Collected below are the maximum atomic spin moment, change in volume per atom and distance to the site's neighbours of 10 lead-doped crystals, obtained from r2SCAN calculations carried out with the unnamed plane-wave code.

```
crystal      crystal structure                      defect  max. spin moment of an atom (μB)  change in volume (%)  mean distance to neighbours (Å)
Al2O3                     C2/m  Pb-doped, cell of 40 atoms                              0.19                 4.278                             2.12
LiTaO3                     R3c  Pb-doped, cell of 40 atoms                              0.15                 1.695                             2.14
AlBN2                   Pmc2_1  Pb-doped, cell of 32 atoms                              0.19                 4.711                             2.18
AlGaO3                     R3c  Pb-doped, cell of 40 atoms                              0.14                 5.030                             2.24
YGaO3                   P6_3cm  Pb-doped, cell of 30 atoms                              0.21                 4.210                             2.27
Cs2Tl2Cl3F3                R3m  Pb-doped, cell of 30 atoms                              0.16                 0.552                             2.61
NaMgBO3                   C2/c  Pb-doped, cell of 36 atoms                              0.16                 6.425                             2.64
AgGaS2                   I-42d  Pb-doped, cell of 64 atoms                              0.14                 1.632                             2.66
Ga2S3                     P6_1  Pb-doped, cell of 30 atoms                              0.24                 4.465                             2.69
Ga2Te5                    I4/m  Pb-doped, cell of 56 atoms                              0.12                 1.153                             3.00
```

The largest distance to the site's neighbours in the table, 3.00 Å, belongs to Pb-doped Ga2Te5, whereas Pb-doped Al2O3 has the smallest, 2.12 Å. The distance to the site's neighbours gives little indication of the change in volume per atom here.